### Table of density, volume per atom, formation energy and maximum zone-centre phonon frequency without LO shift for crystals that contain tellurium

The table lists density, volume per atom, formation energy and maximum zone-centre phonon frequency without LO shift for 7 crystals that contain tellurium, calculated with PET-OMat-S+D3(BJ) in UPET.

| crystal | structure | density (g/cm³) | volume per atom (Å³) | formation energy (eV/atom) | max. phonon at Γ, no LO shift (cm⁻¹) |
|---|---|---|---|---|---|
| Hg6Te2Se3S | P3m1 | 7.76 | 30.8 | -0.119 | 246.7 |
| BiPTe2Se | R3m | 7.00 | 27.2 | -0.056 | 292.1 |
| Sb2Te3 | R-3m | 6.51 | 31.9 | -0.128 | 161.2 |
| Ga2In4TeSe5 | Cm | 5.43 | 28.6 | -0.449 | 249.0 |
| MgZn2Te2Se | I-4m2 | 4.88 | 27.7 | -0.582 | 305.6 |
| Sc4Te3S3 | Cm | 4.50 | 24.3 | -1.540 | 324.7 |
| Mg4TeSe2S | Pm | 3.26 | 26.4 | -1.177 | 347.6 |

- Where the formation energy is higher, the density is mostly higher as well.
- Against the trend, BiPTe2Se, although its formation energy (-0.056 eV/atom) is higher than that of Hg6Te2Se3S (-0.119 eV/atom), has a density of 7.00 g/cm³, which is lower than the 7.76 g/cm³ of Hg6Te2Se3S.
- Of all entries, Hg6Te2Se3S has the highest density, 7.76 g/cm³, and Mg4TeSe2S the lowest density, 3.26 g/cm³.